**A look at crystals that contain oxygen through their minimum direct gaps**

None of the numbers in this table were measured. They are the minimum direct gaps of 11 crystals that contain oxygen, computed with TASK in VASP. These calculations start from structures that had already been relaxed, using HSE06 rather than the method applied here. Unlike the other columns, the mean atomic mass requires no calculation of the crystal. The formula alone fixes it.

```
crystal   structure  mean atomic mass (u)  minimum direct gap (eV)
ZnO       rock salt                    41                     3.89
Sr2SnO4        Cmce                    51                     4.82
BaO2         I4/mmm                    56                     3.82
MgO       rock salt                    20                     7.31
GaHO2          R-3m                    26                     2.22
ScAuO2         R-3m                    68                     2.96
La2O3         P-3m1                    65                     5.39
Ba3ZnN2O     P4/mmm                    74                     1.31
TiO2       I4_1/amd                    27                     3.34
BaSr3O4       Pm-3m                    58                     3.95
SnO2       fluorite                    50                     3.19
```

No crystal here exceeds MgO in minimum direct gap, which reaches 7.31 eV, and none falls below Ba3ZnN2O, at 1.31 eV. Knowing the minimum direct gap of a crystal here tells us little about its mean atomic mass.